Crystals that contain arsenic: band gap and effective hole mass

This table contains the band gap and effective hole mass of 11 crystals that contain arsenic. All values were obtained from calculations with PBEsol in the unnamed code.

```json
[
  {"crystal": "AgHgAsS3 (Cc)", "band gap (eV)": 1.104, "hole mass (mₑ)": 0.84},
  {"crystal": "Mg3AsP (P-42m)", "band gap (eV)": 0.778, "hole mass (mₑ)": 0.60},
  {"crystal": "SrAgAs (P4_2/mmc)", "band gap (eV)": 0.301, "hole mass (mₑ)": 0.50},
  {"crystal": "La2BeAs2Te (P-6m2)", "band gap (eV)": 1.127, "hole mass (mₑ)": 0.45},
  {"crystal": "MgAl4As4Se (R3m)", "band gap (eV)": 1.297, "hole mass (mₑ)": 0.31},
  {"crystal": "Al7SbAs6 (R3m)", "band gap (eV)": 0.451, "hole mass (mₑ)": 0.28},
  {"crystal": "Al4SbAs2P (P3m1)", "band gap (eV)": 0.495, "hole mass (mₑ)": 0.27},
  {"crystal": "Al7Sb3As4 (R3m)", "band gap (eV)": 0.492, "hole mass (mₑ)": 0.26},
  {"crystal": "Al4As3P (Amm2)", "band gap (eV)": 1.191, "hole mass (mₑ)": 0.26},
  {"crystal": "AlGa5As3P3 (Cm)", "band gap (eV)": 1.036, "hole mass (mₑ)": 0.17},
  {"crystal": "AlInAs2 (R3m)", "band gap (eV)": 0.514, "hole mass (mₑ)": 0.10}
]
```

There is no evident relation in this table between the band gap of a crystal and its effective hole mass. Of the crystals in the table, MgAl4As4Se has the largest band gap (1.297 eV) and SrAgAs the smallest (0.301 eV). Measured band gaps are usually larger than those calculated with PBEsol. Calculations of this kind do not establish whether all of these crystals can be synthesised, and some of them exist only on paper.